## Films with (11-20) faces: electron affinity and ionisation energy

This entry covers 8 films with (11-20) faces. Their electron affinity and ionisation energy were calculated with PBE+D3, using SIESTA. The geometries used here come from an earlier relaxation with PBEsol.

```
crystal	crystal structure	film	electron affinity (eV)	ionisation energy (eV)
Cd5Te4S(11-20)	R3m	6.8 Å	3.5	5.23
Zn2TeSe(11-20)	R3m	4.1 Å	2.6	5.49
Hg2TeSe(11-20)	R3m	6.7 Å	3.8	4.96
SiPbC2(11-20)	R3m	6.8 Å	3.5	3.60
In5BiSb4(11-20)	R3m	7.0 Å	4.2	4.34
Zn5Se2S3(11-20)	R3m	3.9 Å	2.7	6.09
AlInO3(11-20)	R3c	5.2 Å	4.7	6.41
Mg5SeS4(11-20)	R3m	6.0 Å	2.8	5.83
```

The electron affinity and the ionisation energy show no clear relation in this table.